### Results for films with (100) faces: surface energy, ionisation energy and mean nearest-neighbour distance

This table collects calculated surface energy, ionisation energy and mean nearest-neighbour distance for 9 films with (100) faces. The calculations used PBEsol and were carried out in CP2K 2026.2.

\begin{tabular}{lrrrrr}
\hline
crystal & crystal structure & film & surface energy (J/m²) & ionisation energy (eV) & mean nearest-neighbour distance (Å) \\
\hline
In3Sb2As(100) & I-4m2 & 6.8 Å & 0.47 & 4.54 & 2.761 \\
Sc2GeTe4(100) & I-4m2 & 5.9 Å & 0.26 & 5.08 & 2.777 \\
Pb4TeSe2S(100) & C2/m & 21.3 Å & 0.51 & 5.12 & 2.933 \\
CsCSN(100) & Pnma & 12.3 Å & 0.13 & 5.50 & 1.800 \\
HfO2(100) & P4\_2/nmc & 12.4 Å & 1.71 & 5.52 & 2.029 \\
ZnGeN2(100) & Pna2\_1 & 10.8 Å & 1.72 & 5.58 & 1.867 \\
LiAlBr4(100) & Cmmm & 12.6 Å & 0.48 & 6.51 & 2.471 \\
HfGeO4(100) & Cmmm & 9.7 Å & 1.07 & 7.70 & 1.916 \\
VAlO4(100) & I-4m2 & 7.4 Å & 0.37 & 7.80 & 1.761 \\
\hline
\end{tabular}

VAlO4(100) shows the highest ionisation energy in the table (7.80 eV). The lowest ionisation energy belongs to In3Sb2As(100) (4.54 eV). In general, a larger mean nearest-neighbour distance goes with a lower ionisation energy in this table.

The tendency does not hold for LiAlBr4(100) and CsCSN(100). Although LiAlBr4(100) has a larger mean nearest-neighbour distance (2.471 Å against 1.800 Å), its ionisation energy is higher (6.51 eV against 5.50 eV). Averaged over the 3 crystals that contain oxygen, the ionisation energy is 7.01 eV. For the rest of the table the mean is 5.39 eV.